Density and maximum zone-centre phonon frequency without LO shift of crystals that contain oxygen from calculation

We calculate the density and maximum zone-centre phonon frequency without LO shift of 10 crystals that contain oxygen with PET-OMat-S+D3(BJ), using UPET, and collect the results in the table below.

```
crystal             density (g/cm³)  max. phonon at Γ, no LO shift (cm⁻¹)
Sr6GeO8 (Fm-3m)               4.770                                 472.4
MgZnO2 (Pmc2_1)               4.206                                 554.2
Ga2O3 (R3m)                   5.932                                 682.0
Ti3GeO8 (P312)                2.154                                1006.3
Zn2CdO3 (Cmc2_1)              5.989                                 517.9
NaRuO2 (R-3m)                 6.041                                 490.6
NaLaMgMoO6 (F-43m)            5.257                                 851.6
HfTiO4 (I4_1md)               6.976                                 799.8
BaNb2Bi2O11 (R-3m)            5.312                                 899.8
CoAgO2 (R-3m)                 7.583                                 673.4
```

The density ranges from 2.154 g/cm³ for Ti3GeO8 up to 7.583 g/cm³ for CoAgO2. Knowing the maximum zone-centre phonon frequency without LO shift of a crystal here tells you little about its density.